### The minimum direct gap and effective electron mass of crystals that contain tin

For this report I calculated the minimum direct gap and effective electron mass of 8 crystals that contain tin, using LDA+U in SIESTA 5.4.2, and the results are gathered in the table below. All structures had first been relaxed with PBEsol, and these relaxed structures were then used for the calculations. The column for mean atomic mass follows from the formula alone and did not need any calculation.

```
crystal	structure	mean atomic mass (u)	minimum direct gap (eV)	electron mass (mₑ)
BaSn2PbO6	I4mm	67.8	0.67	0.20
Mg4GeSnO8	P2/m	29.8	2.98	0.31
SnO2	P3_221	50.2	1.71	0.31
Mg4HfSnO8	P2/m	37.3	3.43	0.39
Mg4ZrSnO8	P2/m	31.1	3.40	0.41
TiSnPb2O6	Pmm2	67.7	1.93	0.53
Ti2SnPb3O9	Pmm2	65.3	1.91	0.60
Mg2TiSnO6	R3	31.1	3.31	0.65
```

Mg4HfSnO8 comes out with the largest minimum direct gap in the table, 3.43 eV, whilst BaSn2PbO6 has the smallest minimum direct gap, 0.67 eV. In most cases a larger minimum direct gap goes with a lower mean atomic mass. One exception concerns Mg4HfSnO8 and Mg4GeSnO8. The minimum direct gap is larger for Mg4HfSnO8 (3.43 eV) than for Mg4GeSnO8 (2.98 eV), while the mean atomic mass of Mg4HfSnO8, at 37.3 u, is higher than that of Mg4GeSnO8, at 29.8 u. The 4 crystals that contain magnesium have a mean minimum direct gap of 3.28 eV, whereas the others have a mean of 1.55 eV.